# Minimum direct gaps calculated for crystals of space group Cm

Using GPAW 26.7.0, the minimum direct gaps of the 14 crystals of space group Cm collected in this table were computed with SCAN. For every crystal, the structure entering these calculations had first been relaxed with r2SCAN. As for the mean atomic mass, it is fixed by the formula and does not depend on the calculations.

| crystal | mean atomic mass (u) | minimum direct gap (eV) |
|---|---|---|
| ScZn2Al3O8 | 27.5 | 3.44 |
| In2SiGeO7 | 40.2 | 3.09 |
| Sc3Al2InN6 | 32.3 | 2.64 |
| CaMg2CdSe4 | 64.6 | 2.45 |
| ZnBeTeS | 58.5 | 2.16 |
| Al4In2As3P3 | 54.6 | 2.02 |
| Ga5AsP4 | 54.7 | 1.96 |
| Al3GaIn2As3P3 | 58.2 | 1.71 |
| ZnCd3S4 | 66.4 | 1.63 |
| Y3Sc2InN6 | 46.3 | 1.05 |
| Ge3Sn2Te3S2 | 90.2 | 0.64 |
| Al4In2Sb3As3 | 77.3 | 0.55 |
| Ge8Te5Se3 | 91.0 | 0.49 |
| AlGaInSb3 | 96.1 | 0.28 |

There is a general tendency for the minimum direct gap to be smaller where the mean atomic mass is higher. An exception is CaMg2CdSe4: its mean atomic mass (64.6 u) is higher than that of Y3Sc2InN6 (46.3 u), yet its minimum direct gap, 2.45 eV, is larger than that of Y3Sc2InN6 (1.05 eV). The 3 crystals that contain zinc have a mean minimum direct gap of 2.41 eV, compared with 1.53 eV for the rest. Across the table, the minimum direct gap ranges from 0.28 eV for AlGaInSb3 to 3.44 eV for ScZn2Al3O8.